For 9 films that contain sulfur, the surface energy, band gap and mean nearest-neighbour distance given below were computed with GPAW at the LDA level.

```
crystal	crystal structure	film	surface energy (J/m²)	band gap (eV)	mean nearest-neighbour distance (Å)
K2S(111)	antifluorite	12.5 Å	0.23	2.171	3.11
SrS(001)	rock salt	11.8 Å	0.51	2.243	2.92
CdS(001)	rock salt	8.1 Å	0.50	0.000	2.62
GeSnS2(010)	Cm	7.7 Å	0.34	0.722	2.48
In2S3(0001)	R-3c	5.8 Å	0.43	1.258	2.43
MgS(10-10)	wurtzite	13.9 Å	0.67	3.150	2.38
SnS2(110)	I-42d	7.6 Å	0.71	1.225	2.33
Zn3SeS2(010)	Cc	17.2 Å	0.59	2.041	2.29
GeS2(10-11)	P3_221	8.0 Å	0.57	0.671	2.19
```

Crystals with a higher surface energy tend to have a smaller mean nearest-neighbour distance. A counterexample is given by SrS(001) and GeSnS2(010). With a surface energy of 0.51 J/m², SrS(001) exceeds GeSnS2(010) (0.34 J/m²) in this respect, but its mean nearest-neighbour distance, 2.92 Å, is larger than the 2.48 Å found for GeSnS2(010). The surface energy ranges from 0.23 J/m² for K2S(111) to 0.71 J/m² for SnS2(110).